Crystals that contain cadmium: elastic constant C11 and density

For 11 crystals that contain cadmium, the table gives the elastic constant C11 and density as calculated with MACE-MPA-0 in MACE 0.3.16. Mean atomic masses come straight from the formula, not from the calculations.

```
crystal       structure  mean atomic mass (u)  C11 (GPa)  density (g/cm³)
LiCdH2           P4/mmm                    30         71            4.116
CdS         zinc blende                    72         60            4.560
MgCd3Te4           P3m1                   109         50            4.980
Zn2Cd4Se5S         P3m1                    84         67            5.101
In2CdTe4            I-4                   122         34            5.446
Ca3Cd8            Im-3m                    93         50            5.843
Cd2SiGeO6            R3                    42        305            6.211
Ba2CdOsC6         Fm-3m                    65         85            6.415
ScTaCd2O6        P4/mmm                    55        320            6.863
PrCd3             Fm-3m                   120         72            8.070
TbGaCd2         Heusler                   113         41            8.266
```

Of all the crystals listed, ScTaCd2O6 has the highest elastic constant C11 (320 GPa) and In2CdTe4 the lowest (34 GPa). In most cases, a crystal with a higher elastic constant C11 has a lower mean atomic mass. Compare PrCd3 with CdS. The elastic constant C11 of PrCd3 is higher (72 GPa against 60 GPa), while its mean atomic mass is higher (120 u against 72 u). A second exception involves Ba2CdOsC6 and LiCdH2. Ba2CdOsC6 has the higher elastic constant C11 (85 GPa against 71 GPa), yet its mean atomic mass of 65 u is higher than the 30 u found for LiCdH2. Take LiCdH2 (elastic constant C11 71 GPa, mean atomic mass 30 u) and PrCd3 (elastic constant C11 72 GPa, mean atomic mass 120 u): nearly the same elastic constant C11, but clearly different mean atomic mass. Whether each of these crystals can be made is not shown by calculations of this kind, and a few of them exist only on paper.